For 14 films that contain barium, the electron affinity and band gap were calculated in VASP 6.6.1 with PBEsol, and the table collects the results.

```
crystal,crystal structure,film,electron affinity (eV),band gap (eV)
BaI2(001),Pnma,15.9 Å,2.857,3.7
Ba2SrS3(100),–,"11 Å, Ba at the surface",2.119,1.7
BaSrS2(110),–,"8 Å, Ba at the surface",1.501,2.1
Ba2ZrO4(001),I4/mmm,6.7 Å,1.036,2.7
RbBa2PCl2(11-20),P-6m2,8.9 Å,1.831,0.9
BaScIO2(100),Cmcm,9.1 Å,4.045,0.3
Ba2Ag2BiP(11-20),P-6m2,4.7 Å,2.790,0.6
BaCaF4(11-20),R-3m,6.2 Å,0.876,5.4
BaSnS2(010),–,"12 Å, Ba at the surface",2.031,1.7
BaZn2As2(101),–,"12 Å, As at the surface",4.099,0.3
Ba2S3(110),I4_1md,6.2 Å,2.381,1.6
BaAlAgH6(110),F-43m,10.8 Å,3.841,0.6
Ba3Zn6As4P2(101),–,"12 Å, P at the surface",3.963,0.4
BaCl2(001),Pnma,14.0 Å,1.519,5.1
```

BaZn2As2(101) had the largest electron affinity, 4.099 eV, and BaCaF4(11-20) the smallest, 0.876 eV. On the whole, the band gap fell as the electron affinity rose, though not in every case. This did not hold for BaI2(001) and RbBa2PCl2(11-20). BaI2(001) had a larger electron affinity (2.857 eV, against 1.831 eV for RbBa2PCl2(11-20)), and yet its band gap was larger: 3.7 eV against 0.9 eV. A close match in electron affinity between BaSrS2(110) and BaCl2(001), 1.501 eV and 1.519 eV, did not carry over to the band gap, which was 2.1 eV and 5.1 eV.